Calculations with PET-OMat-S, carried out in UPET, gave the elastic constant C33, volume per atom and shear modulus of 13 crystals that contain calcium shown in the table.

| crystal | structure | C33 (GPa) | volume per atom (Å³) | shear modulus (GPa) |
|---|---|---|---|---|
| Na4Ca2CS2 | P4/mmm | 31.73 | 23.08 | 15 |
| CaY2SnS6 | P-6m2 | 60.58 | 26.05 | 7 |
| Ca2LaFeO6 | R-3 | 167.76 | 13.65 | 47 |
| CaCo2O6 | P-31m | 126.67 | 11.52 | 41 |
| Ca3SeS2 | P-6m2 | 116.18 | 24.56 | 32 |
| Ca2GaAgSe4 | I-42m | 48.46 | 30.71 | 7 |
| Ca2ZnP2 | I4/mmm | 107.12 | 26.08 | 16 |
| CaPtB2O6 | R-3 | 123.97 | 10.97 | 48 |
| Ca2AlCd2As | P-6 | 67.82 | 24.32 | 25 |
| CaHfPN | R3m | 212.80 | 16.66 | 67 |
| Ca4As2O | I4/mmm | 106.27 | 23.06 | 41 |
| CaHfAg2Sn4 | P4/mmm | 83.26 | 23.20 | 20 |
| CaMg2Bi2 | P-3m1 | 55.25 | 30.86 | 20 |

On the whole, the shear modulus and the volume per atom moved in opposite directions: crystals whose shear modulus was higher mostly had a smaller volume per atom. For Ca3SeS2 and Na4Ca2CS2, the relation was reversed: Ca3SeS2 had the higher shear modulus (32 GPa, compared with 15 GPa), yet its volume per atom (24.56 Å³) was larger than that of Na4Ca2CS2 (23.08 Å³). An additional deviation was observed between CaMg2Bi2 and CaY2SnS6. Compared with CaY2SnS6, CaMg2Bi2 showed a higher shear modulus (20 GPa against 7 GPa), while its volume per atom was larger (30.86 Å³ against 26.05 Å³). The volume per atom ranged from 10.97 Å³ for CaPtB2O6 to 30.86 Å³ for CaMg2Bi2.